For 7 tellurium-doped crystals that contain arsenic, the table gives the distance to the site's neighbours, change in volume per atom and substitution energy, all calculated in UPET at the PET-OMat-S level.

```
crystal	crystal structure	defect	mean distance to neighbours (Å)	change in volume (%)	substitution energy (eV)
AlGa2SbAs2	P3m1	Te-doped, cell of 24 atoms	2.76	3.00	0.415
Ga2In3AsP4	R3m	Te-doped, cell of 30 atoms	2.83	2.92	0.084
AlGa2As3	P3m1	Te-doped, cell of 24 atoms	2.72	2.79	0.467
CdGeAs2	I-42d	Te-doped, cell of 32 atoms	2.82	2.03	0.090
Al3AsP2	P3m1	Te-doped, cell of 24 atoms	2.67	1.76	0.737
Sr4As2O	I4/mmm	Te-doped, cell of 35 atoms	3.51	1.24	-0.623
Ir2SbAsS2	P2_1	Te-doped, cell of 24 atoms	2.56	0.15	0.504
```

At 3.51 Å, the distance to the site's neighbours of Te-doped Sr4As2O is the largest distance to the site's neighbours here. The smallest distance to the site's neighbours is that of Te-doped Ir2SbAsS2, at 2.56 Å. In most cases, the crystals with a larger distance to the site's neighbours show a lower substitution energy. Te-doped Al3AsP2 doesn't follow this tendency: its distance to the site's neighbours is larger than that of Te-doped Ir2SbAsS2 (2.67 Å against 2.56 Å), yet its substitution energy is higher (0.737 eV against 0.504 eV). The defects are neutral, and their energies are for atoms exchanged with the pure elements.